Sheets that contain sulfur and their interlayer binding energy, density of states near the Fermi level and mean nearest-neighbour distance

The table below lists the interlayer binding energy, density of states near the Fermi level and mean nearest-neighbour distance of 7 sheets that contain sulfur, all calculated with PBE+D3(BJ) in GPAW.

| crystal | form | binding energy of the two layers (J/m²) | DOS within 0.2 eV of the Fermi level (states/eV per atom) | mean nearest-neighbour distance (Å) |
|---|---|---|---|---|
| B2TeS2 | turned 180°, S over B | 0.4120 | 0.298 | 2.044 |
| Al2CuS4 | turned 180°, S over S | 0.5378 | 0.300 | 2.259 |
| ZnAl2S4 | parallel, S over a deeper S | 0.6980 | 0.114 | 2.280 |
| VS2 | parallel, S over a deeper S | 0.5892 | 0.707 | 2.338 |
| NbS2 | parallel, S over a hollow | 0.5265 | 0.849 | 2.467 |
| Pt2TeS | parallel, S over Te | 0.5884 | 0.518 | 2.470 |
| TaSeS | parallel, Se over Ta | 0.5387 | 0.770 | 2.512 |

There is a tendency here: where the density of states near the Fermi level is higher, the mean nearest-neighbour distance is mostly larger as well. One exception is B2TeS2 compared with ZnAl2S4. Although the density of states near the Fermi level of B2TeS2 is higher, at 0.298 states/eV per atom against 0.114 states/eV per atom, its mean nearest-neighbour distance of 2.044 Å is smaller than the 2.280 Å of ZnAl2S4. The mean nearest-neighbour distance spans from 2.044 Å for B2TeS2 up to 2.512 Å for TaSeS.